## Computed ionisation energy, minimum direct gap and electron affinity of sheets that contain hafnium

For 12 sheets that contain hafnium, the ionisation energy, minimum direct gap and electron affinity given below were computed with GPAW at the r2SCAN level. The crystal structures entering these calculations had been optimized with PBE.

```
crystal      ionisation energy (eV)  minimum direct gap (eV)  electron affinity (eV)
HfSnS4                         6.96                    1.348                   6.277
HfS2                           6.73                    2.413                   5.080
Hf2TeSeS2                      5.20                    0.418                   4.853
HfPtS4                         6.40                    1.379                   5.289
HfO2                           8.26                    5.646                   2.841
HfSe2                          5.91                    1.812                   4.941
Hf2TiSe2S4                     6.10                    0.635                   5.462
ZrHf3Te4Se4                    4.88                    0.467                   4.818
ZrHfSe2S2                      6.14                    0.973                   5.273
HfPtSe4                        5.81                    1.125                   4.681
ZrHfTe2Se2                     4.94                    0.213                   4.874
HfSeS                          6.15                    1.287                   5.014
```

The largest minimum direct gap in the table, 5.646 eV, belongs to HfO2, and the smallest, 0.213 eV, to ZrHfTe2Se2. In general, the minimum direct gap is larger where the ionisation energy is higher, although the relation is not strict. This tendency is not without exceptions. Although HfSeS has the higher ionisation energy (6.15 eV against 5.91 eV for HfSe2), its minimum direct gap of 1.287 eV is smaller than that of HfSe2, 1.812 eV. Averaged over the 8 crystals that contain selenium, the minimum direct gap is 0.866 eV. The other crystals average 2.696 eV.